Computed minimum direct gap and electron affinity for films with (11-20) faces

The minimum direct gap and electron affinity reported here for 16 films with (11-20) faces are calculated values. They were obtained with GPAW, using PBEsol. The structures used here were obtained from a previous relaxation with r2SCAN.

```
crystal,crystal structure,film,minimum direct gap (eV),electron affinity (eV)
Zn2BeS3(11-20),P3m1,5.5 Å,2.787,3.64
Cd2TeSe(11-20),P3m1,4.4 Å,2.383,3.33
NaYS2(11-20),R-3m,7.9 Å,2.368,2.67
AlP(11-20),wurtzite,15.4 Å,1.867,3.72
Ca3SeS2(11-20),P-6m2,6.0 Å,1.853,2.58
GeSnSeS(11-20),R3m,6.0 Å,1.280,4.01
Si5Sn(11-20),P3m1,"7.9 Å, H-capped",1.165,3.40
ZnHgTeSe(11-20),P3m1,8.6 Å,1.136,4.32
HgGeS(11-20),P3m1,8.9 Å,1.051,4.42
HfSiC2(11-20),R3m,9.8 Å,0.903,3.02
Hg2TeS(11-20),R3m,8.8 Å,0.799,4.40
NaTaN2(11-20),R-3m,7.8 Å,0.760,2.98
ZnCdO2(11-20),P3m1,10.1 Å,0.625,5.08
Sc2BiP(11-20),P6_3/mmc,3.8 Å,0.598,4.77
Si3Ge2SnC2(11-20),P3m1,7.2 Å,0.427,4.43
AlGa2Sb2As(11-20),P3m1,6.4 Å,0.377,4.63
```

The minimum direct gaps and electron affinities in the table are broadly anticorrelated: crystals with a larger minimum direct gap mostly show a smaller electron affinity. An exception to this trend is GeSnSeS(11-20): its minimum direct gap is larger than that of NaTaN2(11-20) (1.280 eV vs 0.760 eV), yet its electron affinity is larger (4.01 eV vs 2.98 eV). A further exception is found for Zn2BeS3(11-20) and Ca3SeS2(11-20): Zn2BeS3(11-20) has the larger minimum direct gap of the two (2.787 eV against 1.853 eV), yet its electron affinity (3.64 eV) is larger than that of Ca3SeS2(11-20) (2.58 eV). Although the minimum direct gaps of AlP(11-20) and Ca3SeS2(11-20) are almost equal, at 1.867 eV and 1.853 eV, their electron affinities are clearly different, at 3.72 eV and 2.58 eV.